Listed here are 13 films that contain selenium together with their surface energy and band gap. The calculations used HSE06 as implemented in the unnamed plane-wave code.

```
crystal	crystal structure	film	surface energy (J/m²)	band gap (eV)
ScInSe2(11-20)	R3m	3.8 Å	0.331	2.66
SrAlGaSe4(100)	P4/nbm	11.5 Å	0.209	3.08
Zn4CdTeSe4(010)	Imm2	6.2 Å	0.351	1.92
ZnInAsSe(11-20)	R3m	8.3 Å	0.413	2.02
Mg2Zn3TeSe4(11-20)	R3m	8.2 Å	0.305	2.96
Zn2BeTeSe2(11-20)	P3m1	4.0 Å	0.283	3.62
HfCu2Se3(110)	C2/m	11.2 Å	0.469	1.73
La2SeNF(110)	C2/m	15.1 Å	0.822	3.03
Ba2HfSe4(100)	I4/mmm	10.2 Å	0.344	1.98
Mg2ZnSe2S(100)	Cmc2_1	6.2 Å	0.518	3.52
InCdAgSe3(010)	Cm	8.5 Å	0.274	1.97
ZnHgSe2(100)	Pna2_1	3.6 Å	0.170	2.26
Cd3Hg2SeS4(100)	I-4m2	8.3 Å	0.290	1.78
```

Band gap does not follow surface energy in any clear way here. Of all entries, La2SeNF(110) has the highest surface energy (0.822 J/m²) and ZnHgSe2(100) the lowest (0.170 J/m²).